# Crystals of space group P4/mbm that contain germanium, calculated lattice parameter a and density

Calculated with PBEsol in VASP: lattice parameter a and density for 11 crystals of space group P4/mbm that contain germanium.

```
crystal	a (Å)	density (g/cm³)
Hf3Ge2	7.09	12.31
Pr2InGe2	7.32	7.67
Pr2Ge2Sn	7.39	7.65
Tl3GeF7	7.96	7.29
Gd2MgGe2	7.25	7.23
Ga3Ge2	7.06	6.20
La2MgGe2	7.52	5.91
Y2MgGe2	7.20	5.31
CsGeI3	8.26	4.85
Al3Ge2	7.59	4.25
Li3Ge2	7.23	3.33
```

Sorting by lattice parameter a gives no clear trend in density. The lattice parameter a of CsGeI3, 8.26 Å, is the largest in the table. That of Ga3Ge2, 7.06 Å, is the smallest.